Density, mean nearest-neighbour distance and band gap for crystals that contain silver

Calculations with PBE+D4 in VASP 6.6.1 supplied the density, mean nearest-neighbour distance and band gap shown here for 11 crystals that contain silver.

| crystal | structure | density (g/cm³) | mean nearest-neighbour distance (Å) | band gap (eV) |
|---|---|---|---|---|
| Ag6Br3N | Fm-3m | 6.850 | 2.453 | 0.0 |
| LiAgBrCl | P3m1 | 3.641 | 2.526 | 2.1 |
| Zn3Ag | P-6m2 | 8.403 | 2.701 | 0.0 |
| InCu2Ag | P4/mmm | 9.535 | 2.734 | 0.0 |
| Ag3Br2Cl | P-3m1 | 6.334 | 2.817 | 0.7 |
| MgAg | CsCl type | 6.130 | 2.854 | 0.0 |
| KAgCl2 | P-3m1 | 3.547 | 2.880 | 2.6 |
| AgI | P4/nmm | 6.495 | 2.883 | 1.2 |
| InAgAu2 | Pmm2 | 13.975 | 2.885 | 0.0 |
| BaAg2Se2 | I4/mmm | 6.991 | 2.889 | 0.7 |
| KAgI2 | P-3m1 | 4.840 | 3.168 | 2.3 |

As a rule, though not always, the entries with a higher density show a smaller band gap. Consider BaAg2Se2 and MgAg. Although the density of BaAg2Se2 is higher (6.991 g/cm³ against 6.130 g/cm³), its band gap is larger: 0.7 eV against 0.0 eV. Averaged over the 3 crystals that contain chlorine, the density is 4.507 g/cm³. For the rest, it is 7.902 g/cm³.